Calculated values of band gap and mean nearest-neighbour distance for single layers

This table holds calculated values, not measured ones: the band gap and mean nearest-neighbour distance of 7 single layers, obtained with vdW-DF-cx in VASP.

```
crystal,band gap (eV),mean nearest-neighbour distance (Å)
GeSnO4,2.9,1.979
TiSeS,0.0,2.451
ZrNCl,1.9,2.332
WS2,1.9,2.407
CdSnSe2,1.5,2.639
SnO,2.4,2.141
GeSnTe4,0.0,2.855
```

As a tendency, the mean nearest-neighbour distance falls as the band gap rises in this table. CdSnSe2 and TiSeS go against this: with 1.5 eV against 0.0 eV, CdSnSe2 has the larger band gap, while its mean nearest-neighbour distance (2.639 Å) is larger than that of TiSeS (2.451 Å).